**Computed density and maximum zone-centre phonon frequency without LO shift for a set of crystals of space group R-3m**

The following table collects density and maximum zone-centre phonon frequency without LO shift for 13 crystals of space group R-3m. These are calculated values, obtained with HSE06 using the unnamed plane-wave code.

| crystal | density (g/cm³) | max. phonon at Γ, no LO shift (cm⁻¹) |
|---|---|---|
| ScSiO | 3.38 | 501 |
| Sc3N2 | 3.82 | 538 |
| Al4GaN5 | 4.89 | 868 |
| MgSn2As2 | 5.68 | 206 |
| ZrTiC2 | 5.91 | 714 |
| In4C3 | 7.00 | 555 |
| LuSiO | 7.42 | 475 |
| CuPdO2 | 7.54 | 606 |
| NiPdO2 | 7.77 | 644 |
| Nb2V3Mo | 7.83 | 387 |
| GaIn4N5 | 8.40 | 604 |
| Ta2Al3Co | 9.59 | 550 |
| Bi | 9.64 | 117 |

The maximum zone-centre phonon frequency without LO shift and the density seem to vary independently of each other in this table. The maximum zone-centre phonon frequency without LO shift is almost the same for In4C3 and Ta2Al3Co, at 555 cm⁻¹ and 550 cm⁻¹. Their densities, 7.00 g/cm³ and 9.59 g/cm³, differ clearly.